The table lists elastic constant C44, maximum zone-centre phonon frequency without LO shift and formation energy for 13 crystals of space group R3m. We compute every value with MACE-MPA-0+D3(BJ), running MACE.

| crystal | C44 (GPa) | max. phonon at Γ, no LO shift (cm⁻¹) | formation energy (eV/atom) |
|---|---|---|---|
| Y2ScInN4 | 102.9 | 559.12 | −1.40 |
| Ga5AsP4 | 35.8 | 371.74 | −0.39 |
| Al5SbAs2P2 | 31.2 | 456.72 | −0.38 |
| Al3In2As3P2 | 25.1 | 420.90 | −0.32 |
| MgZn4S5 | 20.7 | 383.70 | −0.99 |
| CaMgPI | 14.5 | 290.35 | −1.27 |
| Zn2Be3Cd2Te7 | 14.3 | 492.41 | −0.27 |
| Ga2TeSe | 12.8 | 264.20 | −0.45 |
| MgZn3CdTe5 | 12.8 | 269.77 | −0.45 |
| Cd3Hg2SeS4 | 10.1 | 281.89 | −0.47 |
| Zn2PbI6 | 7.4 | 151.60 | −0.83 |
| ZnSnSe2 | 5.8 | 219.69 | −0.42 |
| AlAgPt3O8 | 4.6 | 628.90 | −0.93 |

We find no clear link between formation energy and elastic constant C44 across this table. The formation energy runs from −1.40 eV/atom for Y2ScInN4 up to −0.27 eV/atom for Zn2Be3Cd2Te7. If we split the table, the 3 crystals that contain arsenic average −0.36 eV/atom in formation energy, while the rest average −0.75 eV/atom.